### Crystals of space group Pmm2: formation energy, mean nearest-neighbour distance and density

For 7 crystals of space group Pmm2, we compute the formation energy, mean nearest-neighbour distance and density with PBEsol, using the unnamed code, and collect the results in the table below. The column for mean atomic mass needs no calculation, since the formula alone determines it.

\begin{tabular}{lrrrr}
\hline
crystal & formation energy (eV/atom) & mean nearest-neighbour distance (Å) & density (g/cm³) & mean atomic mass (u) \\
\hline
AgPtMo2 & 0.08 & 2.7115 & 13.5 & 123.7 \\
Ba2LaTaO6 & -3.04 & 2.1304 & 6.5 & 69.1 \\
ZrNbPb2O6 & -2.26 & 2.1065 & 8.3 & 69.5 \\
Na2Ag8Te3Se3 & -0.20 & 2.7761 & 6.8 & 95.5 \\
Ca2LaTaO6 & -2.97 & 2.0460 & 4.9 & 49.6 \\
Na4Cr4As3P & -0.22 & 2.5960 & 4.2 & 46.3 \\
Sr2LaTaO6 & -3.01 & 2.0907 & 5.8 & 59.1 \\
\hline
\end{tabular}

The largest mean nearest-neighbour distance we find is that of Na2Ag8Te3Se3, 2.7761 Å, and the smallest mean nearest-neighbour distance is that of Ca2LaTaO6, 2.0460 Å. The mean nearest-neighbour distance and the formation energy mostly rise together: a larger mean nearest-neighbour distance usually comes with a higher formation energy. Compared with Ca2LaTaO6, Ba2LaTaO6 goes against the trend. It has a larger mean nearest-neighbour distance, 2.1304 Å instead of 2.0460 Å, and still its formation energy of -3.04 eV/atom is lower than the -2.97 eV/atom of Ca2LaTaO6.